**Fermi velocity, elastic constant C44 and mean nearest-neighbour distance across elemental crystals**

Logged here are 6 elemental crystals with their Fermi velocity, elastic constant C44 and mean nearest-neighbour distance, computed at the vdW-DF2 level using SIESTA.

| crystal | structure | mean Fermi velocity (×10⁵ m/s) | C44 (GPa) | mean nearest-neighbour distance (Å) |
|---|---|---|---|---|
| Sr | bcc | 3.6 | 17.4 | 4.0470 |
| Ta | bcc | 5.6 | 62.6 | 2.9154 |
| W | bcc | 7.7 | 130.8 | 2.8044 |
| Li | fcc | 7.9 | 13.5 | 3.0033 |
| Mg | hcp | 10.4 | 19.9 | 3.1788 |
| Mg | bcc | 11.7 | 30.1 | 3.0870 |

Of the crystals listed, Sr has the largest mean nearest-neighbour distance, at 4.0470 Å, whilst W has the smallest, at 2.8044 Å. Mean nearest-neighbour distance and elastic constant C44 broadly run against each other here: a larger mean nearest-neighbour distance usually comes with a lower elastic constant C44. Compare Mg (hcp) and Li. Although Mg (hcp) has the larger mean nearest-neighbour distance (3.1788 Å, with 3.0033 Å for Li), its elastic constant C44 is higher, at 19.9 GPa against 13.5 GPa.